### Results for crystals of space group Pm: effective electron mass, effective hole mass and density

The table below contains 11 crystals of space group Pm, together with their effective electron mass, effective hole mass and density as calculated in VASP 6.6.1 with PBE.

```
crystal,electron mass (mₑ),hole mass (mₑ),density (g/cm³)
Al4AsP3,0.192,0.229,2.582
AlGa6InP8,0.122,0.223,3.900
GaAl3As4,0.102,0.213,3.962
Al2GaN3,0.263,0.606,4.164
AlGa5As3P3,0.072,0.158,4.317
Al3InO6,0.330,2.993,4.355
AlGa5As5P,0.037,0.092,4.655
AlGa2BAs4,0.200,0.124,4.709
ScGaSb2Te5Se,0.418,0.442,5.195
Y3AlGa3InN8,0.222,2.185,5.213
Zn6AlGa3O12,0.190,0.985,5.413
```

The largest effective electron mass in the table belongs to ScGaSb2Te5Se, at 0.418 mₑ, and the smallest to AlGa5As5P, at 0.037 mₑ. Crystals with a larger effective hole mass tend to have a larger effective electron mass as well. The tendency does not hold for every pair. For AlGa6InP8, the effective hole mass is larger than for AlGa2BAs4 (0.223 mₑ and 0.124 mₑ), but the effective electron mass is smaller (0.122 mₑ and 0.200 mₑ). Among the crystals listed, 4 contain phosphorus. Their mean effective electron mass is 0.106 mₑ, compared with 0.246 mₑ for the rest. Whether all of these crystals can actually be made is not settled by calculations of this kind, and some exist only on paper.